# Calculated mean nearest-neighbour distance and effective electron mass of crystals of three elements

Below are 13 crystals of three elements with their mean nearest-neighbour distance and effective electron mass. All values come from AM05 calculations run in SIESTA.

| crystal | structure | mean nearest-neighbour distance (Å) | electron mass (mₑ) |
|---|---|---|---|
| GeSn2N4 | P2_1/m | 1.942 | 0.1 |
| AlBP2 | P-4m2 | 2.122 | 0.3 |
| Zn3Sn2O5 | Imm2 | 1.996 | 0.5 |
| NaCu2Br3 | Cmcm | 2.616 | 0.4 |
| CsGeBr3 | cubic perovskite | 2.997 | 0.1 |
| B4PN3 | P-43m | 1.664 | 0.3 |
| ZnCd2Te3 | Cmc2_1 | 2.714 | 0.1 |
| ZrHfO4 | R-3m | 2.184 | 0.8 |
| Li2GeN2 | I4/mmm | 1.867 | 0.5 |
| MnCdS2 | Cm | 2.402 | 1.9 |
| Mg3Zn5O8 | Pm | 1.976 | 0.2 |
| MgCdO2 | P3m1 | 2.045 | 0.2 |
| Al4InN5 | R-3m | 2.073 | 0.5 |

We see no clear link between the mean nearest-neighbour distance and the effective electron mass among these crystals. CsGeBr3 has the largest mean nearest-neighbour distance, at 2.997 Å. B4PN3 has the smallest, at 1.664 Å.